Take 12 tin-doped crystals. Their substitution energy and distance to the site's neighbours were worked out with PBEsol in VASP, and that is what the table shows.

| crystal | crystal structure | defect | substitution energy (eV) | mean distance to neighbours (Å) |
|---|---|---|---|---|
| La3AlC | Pm-3m | Sn-doped, cell of 40 atoms | -1.69 | 3.65 |
| Ti2NbAl9 | C2/m | Sn-doped, cell of 36 atoms | 0.30 | 2.87 |
| Rh | fcc | Sn-doped, cell of 27 atoms | -0.59 | 2.71 |
| GaIn3S6 | R3 | Sn-doped, cell of 30 atoms | 0.74 | 2.65 |
| CaZn2Sb2 | P-3m1 | Sn-doped, cell of 30 atoms | 0.66 | 2.65 |
| Al2Ga2InAs5 | R3m | Sn-doped, cell of 30 atoms | 1.26 | 2.62 |
| RuAs2 | Pnnm | Sn-doped, cell of 24 atoms | 1.19 | 2.61 |
| GaP | wurtzite | Sn-doped, cell of 36 atoms | 1.72 | 2.54 |
| Ga4In2AsP5 | Cm | Sn-doped, cell of 24 atoms | 0.89 | 2.54 |
| Sc4AlN5 | I4/m | Sn-doped, cell of 30 atoms | 4.86 | 2.21 |
| MgZnO2 | P3m1 | Sn-doped, cell of 36 atoms | 1.55 | 2.21 |
| ScAlGaN3 | I4mm | Sn-doped, −2% biaxial strain in the (001) plane, cell of 30 atoms | 4.22 | 2.18 |

If you run down the column, Sn-doped La3AlC has the largest distance to the site's neighbours at 3.65 Å, and Sn-doped ScAlGaN3 has the smallest at 2.18 Å. If you sort by substitution energy, the distances to the site's neighbours tend to drop as you go, so a higher substitution energy mostly goes with a smaller distance to the site's neighbours. The tendency does not hold for every pair. Sn-doped Al2Ga2InAs5 has the higher substitution energy (1.26 eV against 0.89 eV for Sn-doped Ga4In2AsP5), yet its distance to the site's neighbours of 2.62 Å is larger than that of Sn-doped Ga4In2AsP5, at 2.54 Å.

The energies are for atoms exchanged with the pure elements, and the defects are neutral.